# Results for crystals that contain cadmium: density, formation energy and volume per atom

Calculated density, formation energy and volume per atom for 13 crystals that contain cadmium are given in the table. The calculations used PET-MAD-S 1.6 as implemented in UPET.

```
crystal,density (g/cm³),formation energy (eV/atom),volume per atom (Å³)
Cd4TeSe3 (Pmm2),5.562,-0.710,30.4
Cd3SbAs (Cmme),6.349,0.020,27.9
Cd2PbS3 (I-4m2),5.145,-0.675,28.4
Cd2TeSe (P-4m2),5.593,-0.660,32.0
CdPb3Se4 (R-3m),7.844,-0.674,27.8
MgCdTe2 (R3m),4.727,-0.837,34.4
BaCd2S3 (Cmmm),4.570,-1.164,27.8
Cd3AsP (Cmme),5.946,0.028,24.8
BeCd2HgTe4 (Pm),6.201,-0.441,31.6
ZnCd2HgTe2Se2 (Pc),6.179,-0.574,30.4
CdSe (P6_3/mmc),5.793,-0.682,27.4
CdAu2GeTe4 (I-42m),7.151,-0.151,31.6
Cd3P2 (P-3m1),6.185,-0.058,21.4
```

Crystals with a higher density tend to have a higher formation energy as well, although the trend is not strict. Compare CdPb3Se4 with Cd3AsP. The density is 7.844 g/cm³ for CdPb3Se4 and 5.946 g/cm³ for Cd3AsP, so it is higher for CdPb3Se4, yet the formation energy of CdPb3Se4, −0.674 eV/atom, is lower than the 0.028 eV/atom of Cd3AsP. Of the crystals listed, CdPb3Se4 has the highest density, at 7.844 g/cm³, while BaCd2S3 has the lowest, at 4.570 g/cm³.